Calculated defect formation energy and outward shift of the neighbours for point defects in crystals that contain oxygen

Below are calculated defect formation energy and outward shift of the neighbours for 11 point defects in crystals that contain oxygen. Method: PET-OMat-S, program: UPET.

```
crystal,crystal structure,defect,defect formation energy (eV),mean outward shift of neighbours (Å)
HfGeO4,I4_1/a,"Hf-on-Ge antisite, cell of 24 atoms",-5.049,0.2
SrPd3O4,Pm-3n,"Sr-on-Pd antisite, cell of 32 atoms",-3.037,0.2
MgZn3O4,P-43m,"Mg-on-Zn antisite, cell of 32 atoms",-2.364,0.0
Mg3Zn4O7,R3m,"Mg-on-Zn antisite (site 4 of 4), cell of 42 atoms",-2.364,0.0
Na2Cu2TeO6,C2/m,"Na-on-Cu antisite, cell of 33 atoms",-1.542,0.2
Cu5Ag3O4,P2/m,"Cu vacancy (8-fold site), cell of 23 atoms",0.639,0.0
Ga2O3,R-3c,"O vacancy, cell of 39 atoms",1.574,-0.1
IrO2,P4_2/mnm,"Ir vacancy, cell of 23 atoms",2.628,0.1
ZnCdO2,P3m1,"Cd vacancy (site 1 of 3), cell of 35 atoms",4.623,0.1
BaSi6N8O,Imm2,"Si vacancy (next to 3 N and 1 O), cell of 31 atoms",11.066,0.1
ZrHfO4,Cmmm,"Hf vacancy, cell of 23 atoms",16.987,0.3
```

I don't see any clear relation between defect formation energy and outward shift of the neighbours in this table. The Hf vacancy in ZrHfO4 has the highest defect formation energy in the table at 16.987 eV, and the Hf-on-Ge antisite in HfGeO4 the lowest at -5.049 eV. All defects here are neutral. Their energies are for atoms exchanged with the pure elements.